For this report I calculated the Fermi velocity and density of states near the Fermi level of 13 crystals of three elements, using PBEsol in FLEUR MaX-R8.1, and the results are gathered in the table below. The crystal structures had already been relaxed with LDA before these calculations were done. The column for mean atomic mass follows from the formula alone and did not need any calculation.

```
crystal     structure  mean Fermi velocity (×10⁵ m/s)  mean atomic mass (u)  DOS within 0.2 eV of the Fermi level (states/eV per atom)
AgAuSn2         P-3m1                           10.91                135.56                                                        0.3
DyNiSb   half-Heusler                            0.24                114.32                                                        4.9
In2SbP             Cm                            8.40                 95.59                                                        0.4
TaVF               Cm                            3.75                 83.63                                                        0.5
MnNiAg2        P4/mmm                            3.91                 82.34                                                        0.6
InAgO          P4/mmm                            5.66                 79.56                                                        0.2
TaMoN2          P-6m2                            3.63                 76.23                                                        0.5
TiTaSi2          Cmmm                            4.60                 71.25                                                        0.5
NiMoSi   half-Heusler                            2.11                 60.91                                                        1.2
NbNiSi   half-Heusler                            3.24                 59.89                                                        0.9
Fe2CoNi          Pmmm                            2.28                 57.33                                                        1.5
TiMoN2          P-3m1                            3.75                 42.96                                                        0.3
ZrTiN2         P4/mmm                            7.52                 41.78                                                        0.4
```

In most cases a higher density of states near the Fermi level goes with a lower Fermi velocity. TiTaSi2 and TiMoN2 are a case where the tendency fails, since TiTaSi2 has the higher density of states near the Fermi level (0.5 states/eV per atom compared with 0.3 states/eV per atom) but a Fermi velocity that is higher (4.60 ×10⁵ m/s compared with 3.75 ×10⁵ m/s). Likewise, In2SbP has a higher density of states near the Fermi level than InAgO (0.4 states/eV per atom and 0.2 states/eV per atom respectively), but the Fermi velocity of In2SbP is higher, with 8.40 ×10⁵ m/s against 5.66 ×10⁵ m/s. The 5 crystals that contain nickel have a mean Fermi velocity of 2.36 ×10⁵ m/s, whereas the others have a mean of 6.03 ×10⁵ m/s. Looking at the Fermi velocity, the two ends of the range are AgAuSn2 at 10.91 ×10⁵ m/s and DyNiSb at 0.24 ×10⁵ m/s.